## Calculated static permittivity, volume per atom and electronic permittivity, crystals of two elements

I computed static permittivity, volume per atom and electronic permittivity for 6 crystals of two elements with PBEsol, using VASP 6.6.1. The results are in the table. The mean atomic mass column comes straight from the formula.

\begin{tabular}{lrrrr}
\hline
crystal & static relative permittivity & volume per atom (Å³) & mean atomic mass (u) & electronic relative permittivity \\
\hline
LiF (rock salt) & 8.74 & 8.02 & 12.97 & 2.1 \\
SiO2 (P2\_12\_12\_1) & 4.02 & 14.92 & 20.03 & 2.3 \\
SrCl2 (I4\_1/amd) & 5.37 & 36.47 & 52.84 & 2.4 \\
LiH (rock salt) & 14.00 & 7.84 & 3.97 & 4.7 \\
AgCl (rock salt) & 12.15 & 20.18 & 71.66 & 5.5 \\
B6O (R-3m) & 6.44 & 7.29 & 11.55 & 5.8 \\
\hline
\end{tabular}

A higher mean atomic mass tends to go with a larger volume per atom, though not in every case. Compare AgCl and SrCl2. The mean atomic mass of AgCl is higher (71.66 u against 52.84 u), but its volume per atom, 20.18 Å³, is smaller than that of SrCl2, 36.47 Å³. The volume per atom is largest for SrCl2, with 36.47 Å³, and smallest for B6O, with 7.29 Å³.